**Density, minimum direct gap and volume per atom across crystals that contain yttrium**

Below are calculated values of the density, minimum direct gap and volume per atom for 13 crystals that contain yttrium. The method throughout was r2SCAN, run in the unnamed code. No calculation was needed for the mean atomic mass, which is fixed by the formula. Whether every crystal here can actually be made is not something these calculations tell us. Some are known only on paper.

```
crystal	structure	mean atomic mass (u)	density (g/cm³)	minimum direct gap (eV)	volume per atom (Å³)
LaYAl2O6	I-42m	38	5.965	4.177	10.516
YMgScO4	Aem2	32	4.473	4.164	11.782
YSc4InN6	Cm	39	5.324	1.330	12.153
Y2ScAlN4	R-3m	38	5.196	1.707	12.215
LaYSc2O6	P4/mmm	41	5.302	3.064	12.957
YScN2	Pmmn	40	5.153	0.452	13.040
Na3Y2ScO6	C2/m	32	4.104	5.029	13.073
Y3Sc2InN6	C2/m	46	5.780	1.097	13.298
YInO3	R32	50	6.099	3.441	13.707
YMgGaSnN4	Pm	45	5.214	1.295	14.238
YInCdO4	R3m	54	5.964	1.456	15.121
Y2AlN3	P6_3mc	41	4.378	2.782	15.602
Lu3YNi4Sb4	P-43m	111	9.077	0.327	20.360
```

Volume per atom runs from 10.516 Å³ for LaYAl2O6 up to 20.360 Å³ for Lu3YNi4Sb4. Where the mean atomic mass is higher, the volume per atom is mostly larger as well, though not in every case. It does not hold for YSc4InN6 against Na3Y2ScO6: mean atomic mass 39 u against 32 u, but volume per atom 12.153 Å³ against 13.073 Å³, so the volume per atom of YSc4InN6 is smaller. A further case: YInO3 has a higher mean atomic mass than Y2AlN3 (50 u as opposed to 41 u), and yet the volume per atom of YInO3, 13.707 Å³, is smaller than that of Y2AlN3, 15.602 Å³. Of the crystals listed, 7 contain scandium. Their mean volume per atom is 12.645 Å³, whilst the others come to 14.924 Å³.